### Calculated band gap, refractive index and static permittivity of crystals that contain titanium

We calculated the band gap, refractive index and static permittivity of 8 crystals that contain titanium with PBEsol in VASP. The results are collected in the table below.

```
crystal        structure  band gap (eV)  long-wavelength refractive index  static relative permittivity
TiSi2O6               C2            4.3                               1.7                          5.56
TiO2            P4_12_12            3.3                               1.8                          7.11
MgTiB2O6             R-3            3.0                               2.1                         15.43
TiGeN2O               Cc            2.6                               2.2                          9.27
SrMgTi2O6           P4mm            2.2                               2.2                         24.49
ZrHfTiSiO8          Imm2            2.2                               2.3                         88.32
La2TiPbO6            R-3            2.0                               2.5                         77.00
TiCoAs      half-Heusler            1.3                               4.4                         29.14
```

The static permittivity is highest for ZrHfTiSiO8, at 88.32, and lowest for TiSi2O6, at 5.56. Crystals with a higher static permittivity mostly have a higher refractive index as well. This is a tendency, not a strict rule. Compare ZrHfTiSiO8 and TiCoAs. ZrHfTiSiO8 has the higher static permittivity, 88.32 against 29.14. Its refractive index, however, is lower: 2.3 against 4.4.